# Calculated longitudinal speed of sound, minimum optical phonon frequency and elastic constant C44 of crystals of space group I4/mmm

For 11 crystals of space group I4/mmm we computed the longitudinal speed of sound, minimum optical phonon frequency and elastic constant C44 at the PBEsol level in VASP 6.6.1. The results are given in the following table.

```
crystal     longitudinal speed of sound (km/s)  min. optical phonon at Γ (cm⁻¹)  C44 (GPa)
CaRh2Si2                                   6.3                              174      76.59
Ti2MoCN2                                   9.2                              163     143.87
InNi3                                      5.1                              151      93.78
Hf2NbC3                                    7.0                              138     187.12
TiV2N3                                     9.5                              131     118.48
Hf2TiN3                                    6.7                              125     130.00
SrRh2P2                                    4.8                               99      26.79
TiTa2N3                                    6.7                               90     103.57
Hf2Au                                      3.8                               84      83.35
SrGa2Cd2                                   3.8                               66      35.59
Sn4PbTe4Se                                 3.5                               15      14.69
```

- The longitudinal speed of sound and the minimum optical phonon frequency mostly move together here. A crystal with a higher longitudinal speed of sound usually also has a higher minimum optical phonon frequency.
- For TiV2N3 against CaRh2Si2 it works the other way: the higher longitudinal speed of sound belongs to TiV2N3 (9.5 km/s against 6.3 km/s), but the minimum optical phonon frequency of TiV2N3 is lower (131 cm⁻¹ against 174 cm⁻¹).
- The minimum optical phonon frequency is highest for CaRh2Si2 (174 cm⁻¹) and lowest for Sn4PbTe4Se (15 cm⁻¹).